**Electron affinity, ionisation energy and band gap in films that contain tellurium, calculated values**

Below are 10 films that contain tellurium. For each, the table gives electron affinity, ionisation energy and band gap as calculated with HSE06@PBE in GPAW 26.7.0. Geometries were not relaxed here. They were taken from a relaxation with r2SCAN.

\begin{tabular}{lrrrrr}
\hline
crystal & crystal structure & film & electron affinity (eV) & ionisation energy (eV) & band gap (eV) \\
\hline
Zn2TeSe(11-20) & P3m1 & 4.2 Å & 2.8 & 6.399 & 3.6 \\
Zn4TeSe2S(100) & I-42m & 5.7 Å & 3.3 & 6.406 & 3.1 \\
MgCd2Te2Se(010) & Cm & 4.5 Å & 3.2 & 6.221 & 3.0 \\
MgZnTe2(11-20) & P3m1 & 8.8 Å & 3.1 & 6.072 & 3.0 \\
Ca2TeSe(11-20) & R3m & 7.1 Å & 2.4 & 5.382 & 3.0 \\
SrCaTe2(110) & P4/mmm & 16.2 Å & 2.4 & 4.988 & 2.6 \\
KNaTe(001) & Pnma & 13.9 Å & 1.5 & 4.005 & 2.5 \\
CdPbTeS(11-20) & R3m & 4.2 Å & 3.2 & 5.565 & 2.4 \\
Cd3TeSe2(10-10) & P6\_3mc & 7.6 Å & 4.1 & 5.811 & 1.8 \\
SnPbTeSe(11-20) & R3m & 8.8 Å & 3.5 & 4.821 & 1.3 \\
\hline
\end{tabular}

A larger band gap mostly goes with a higher ionisation energy in this table. SrCaTe2(110) goes against this: its band gap is larger than that of Cd3TeSe2(10-10) (2.6 eV against 1.8 eV), yet its ionisation energy is lower (4.988 eV against 5.811 eV). The band gap of Zn2TeSe(11-20) is 3.6 eV, the largest here. The band gap of SnPbTeSe(11-20) is 1.3 eV, the smallest here. Split the table by whether the crystals contain zinc. The 3 that do have a mean band gap of 3.2 eV. The others average 2.4 eV.